**Calculated maximum atomic spin moment, distance to the site's neighbours and maximum gap near the Fermi level of point defects in crystals that contain tungsten**

For each of 17 point defects in crystals that contain tungsten the table gives maximum atomic spin moment, distance to the site's neighbours and maximum gap near the Fermi level from r2SCAN calculations run in the unnamed code.

| crystal | crystal structure | defect | max. spin moment of an atom (μB) | mean distance to neighbours (Å) | max. gap near the Fermi level (eV) |
|---|---|---|---|---|---|
| W3MoO12 | P4 | 4.17% N | 0.519 | 1.79 | 0.593 |
| WMoO6 | P4cc | N-doped, cell of 32 atoms | 0.538 | 1.80 | 0.615 |
| Mg3WN4 | Pmn2_1 | V-doped, cell of 32 atoms | 0.243 | 1.81 | 3.204 |
| HfW2O8 | P-3m1 | Ta-doped, cell of 33 atoms | 0.592 | 1.85 | 4.080 |
| GaCuW2O8 | P2 | 3.12% N | 0.313 | 1.92 | 0.705 |
| ZnWO4 | P2/c | Ti-doped, cell of 24 atoms | 0.353 | 1.98 | 3.026 |
| WO3 | P6/mmm | 16.7% Hf | 0.159 | 2.04 | 0.749 |
| WSnO5 | Cm | In-doped, cell of 42 atoms | 0.827 | 2.16 | 1.627 |
| MgWO4 | P2/c | Ag-doped, cell of 24 atoms | 0.491 | 2.22 | 2.082 |
| SrWO4 | I4_1/a | P-doped, cell of 24 atoms | 0.326 | 2.25 | 1.588 |
| CaWO4 | I4_1/a | Sc-doped, cell of 48 atoms | 0.191 | 2.27 | 3.943 |
| Cu2WP2Cl2 | – | Nb-doped, sheet, cell of 28 atoms | 0.174 | 2.34 | 0.492 |
| BaCaW2O8 | I-4 | In-doped, cell of 48 atoms | 0.308 | 2.58 | 2.092 |
| BaWO4 | I4_1/a | Rb-doped, cell of 24 atoms | 0.104 | 2.86 | 5.126 |
| WMoSe2S2 | – | Bi-doped, sheet, cell of 36 atoms | 0.138 | 2.89 | 1.108 |
| WTeSe | – | Bi-doped, sheet, cell of 36 atoms | 0.270 | 2.93 | 0.274 |
| Ba2CaWO6 | I4/m | K-doped, cell of 30 atoms | 0.108 | 3.02 | 3.288 |

No crystal in the table exceeds In-doped WSnO5 in maximum atomic spin moment (0.827 μB), and none falls below Rb-doped BaWO4 (0.104 μB). On the whole, the maximum atomic spin moment is smaller for crystals whose distance to the site's neighbours is larger. The tendency fails for Ag-doped MgWO4 compared with V-doped Mg3WN4. Its distance to the site's neighbours is larger (2.22 Å against 1.81 Å), but its maximum atomic spin moment is larger (0.491 μB against 0.243 μB). Compared with WO3 with 16.7% Hf, In-doped BaCaW2O8 too combines a larger distance to the site's neighbours (2.58 Å against 2.04 Å) with a larger maximum atomic spin moment (0.308 μB against 0.159 μB). N-doped WMoO6 and V-doped Mg3WN4 have nearly the same distance to the site's neighbours (1.80 Å and 1.81 Å) but clearly different maximum atomic spin moments (0.538 μB and 0.243 μB). Mean maximum atomic spin moment: 0.173 μB for the 3 crystals that contain barium, 0.367 μB for the remaining ones.